## Data: mean nearest-neighbour distance, interlayer binding energy and layer spacing of sheets that contain sulfur

Calculated mean nearest-neighbour distance, interlayer binding energy and layer spacing of 7 sheets that contain sulfur are given below. Method: PET-OMat-S+D3(BJ). Program: UPET.

| crystal | form | mean nearest-neighbour distance (Å) | binding energy of the two layers (J/m²) | layer spacing (Å) |
|---|---|---|---|---|
| Bi2S3 | turned 180°, S over S | 2.78 | 0.1732 | 10.1311 |
| InS | parallel, S over S | 2.54 | 0.1744 | 8.7786 |
| Ga2SeS | parallel, S over Ga | 2.41 | 0.2883 | 7.7889 |
| SiS2 | turned 180°, S over a deeper S | 2.30 | 0.3152 | 5.7930 |
| WS2 | turned 180°, S over S | 2.41 | 0.3898 | 6.6032 |
| MoTeS | parallel, Te over S | 2.51 | 0.3927 | 7.0054 |
| WSeS | parallel, Se over S | 2.45 | 0.3933 | 6.7782 |

In most cases, the larger the layer spacing, the lower the interlayer binding energy. The tendency does not hold for MoTeS and SiS2. Although the layer spacing of MoTeS (7.0054 Å) is larger than that of SiS2 (5.7930 Å), its interlayer binding energy (0.3927 J/m²) is higher than that of SiS2 (0.3152 J/m²). The highest interlayer binding energy belongs to WSeS, at 0.3933 J/m². The lowest belongs to Bi2S3, at 0.1732 J/m².